## Calculated shear modulus and mean nearest-neighbour distance for crystals of space group Imm2

What follows is a table of 7 crystals of space group Imm2. The shear modulus and mean nearest-neighbour distance in it were calculated at the MACE-MPA-0 level with MACE.

| crystal | shear modulus (GPa) | mean nearest-neighbour distance (Å) |
|---|---|---|
| HfTi2NbO8 | 74 | 1.962 |
| MgZn2CdGe2O8 | 53 | 1.968 |
| CoNi2SiGe5 | 41 | 2.429 |
| Ga8As2PN5 | 31 | 2.077 |
| Zn3SeO2 | 31 | 2.089 |
| Si9Sn5 | 21 | 2.499 |
| BaSrSn | 13 | 3.489 |

As a rough rule, crystals with a higher shear modulus here tend to have a smaller mean nearest-neighbour distance, though not in every case. CoNi2SiGe5 and Ga8As2PN5 go against the trend. The shear modulus is higher for CoNi2SiGe5 (41 GPa versus 31 GPa), but the mean nearest-neighbour distance of CoNi2SiGe5 (2.429 Å) is larger than that of Ga8As2PN5 (2.077 Å). The shear modulus ranges from 13 GPa for BaSrSn up to 74 GPa for HfTi2NbO8.